The ionisation energy, minimum direct gap and electron affinity of 15 films that contain potassium appear in the table that follows. They come from calculations with PBEsol, carried out in GPAW.

```
crystal          crystal structure                    film  ionisation energy (eV)  minimum direct gap (eV)  electron affinity (eV)
K2Na4S3(111)                     –  11 Å, K at the surface                   2.377                      1.5                   0.840
KNaF2(11-20)                  R-3m                   7.0 Å                   5.918                      4.9                   1.015
KCl(110)                 CsCl type                   7.9 Å                   5.518                      4.3                   1.254
K4C4S3N4O(010)                   –  13 Å, O at the surface                   5.706                      4.3                   1.446
RbK5Cl6(010)                  C2/m                  13.4 Å                   5.848                      4.4                   1.449
K2MgCl4(100)                I4/mmm                  12.3 Å                   6.213                      4.7                   1.795
KTlO(010)                     C2/m                   3.6 Å                   4.191                      1.7                   2.463
KZnP(11-20)               P6_3/mmc                   6.1 Å                   4.011                      1.1                   2.912
KNaZn2P2(11-20)                  –  8 Å, Na at the surface                   4.663                      1.5                   3.167
K3Se2Cl3O7(010)                  –  8 Å, Se at the surface                   5.787                      2.4                   3.393
KInTe2(101)                 I4/mcm                  11.1 Å                   4.759                      1.3                   3.554
KAsF6(11-20)                   R-3                   3.7 Å                   9.370                      5.6                   3.770
KMo3Te3(0001)               P6_3/m                   9.1 Å                   4.412                      0.2                   4.176
KCuS2(100)                    Cmcm                   8.1 Å                   4.720                      0.4                   4.410
KBrF6(11-20)                   R-3                   7.6 Å                   8.566                      3.9                   4.666
```

- Looking down the minimum direct gap column, the values run from 0.2 eV for KMo3Te3(0001) up to 5.6 eV for KAsF6(11-20).
- Crystals with a higher ionisation energy tend, on the whole, to have a larger minimum direct gap as well.
- Compare KCuS2(100) with K2Na4S3(111). The ionisation energy of KCuS2(100) is higher (4.720 eV against 2.377 eV), while its minimum direct gap is smaller (0.4 eV against 1.5 eV).